Computed mean nearest-neighbour distance, work function and surface energy for films with (100) faces

The table below lists the mean nearest-neighbour distance, work function and surface energy of 9 films with (100) faces, calculated with LDA in GPAW.

```
crystal,crystal structure,film,mean nearest-neighbour distance (Å),work function (eV),surface energy (J/m²)
W3Si4Ge2(100),C2/m,5.9 Å,2.438,5.12,2.57
Ga3Ru(100),P4_2/mnm,16.0 Å,2.426,4.44,2.20
NiGe(100),Pnma,7.9 Å,2.322,4.88,2.20
HfTiSi3Ge(100),C2,8.6 Å,2.518,4.34,1.90
NbAs2(100),C2/m,16.2 Å,2.587,4.88,1.78
Al4CuRh(100),I422,8.9 Å,2.453,4.43,1.76
Al4CuPt(100),I422,9.1 Å,2.473,4.30,1.57
CaBe2Ge2(100),P4/nmm,3.9 Å,2.360,4.03,1.12
CaZnBeGe2(100),P4/nmm,6.1 Å,2.486,4.41,1.10
```

As a general tendency, rather than a rule, the crystals with a higher surface energy are also those with a larger work function. Compared with Al4CuRh(100), HfTiSi3Ge(100) has the higher surface energy (1.90 J/m² against 1.76 J/m²) and nevertheless the smaller work function (4.34 eV against 4.43 eV), contrary to the tendency. Of the crystals in the table, W3Si4Ge2(100) has the highest surface energy (2.57 J/m²) and CaZnBeGe2(100) the lowest (1.10 J/m²).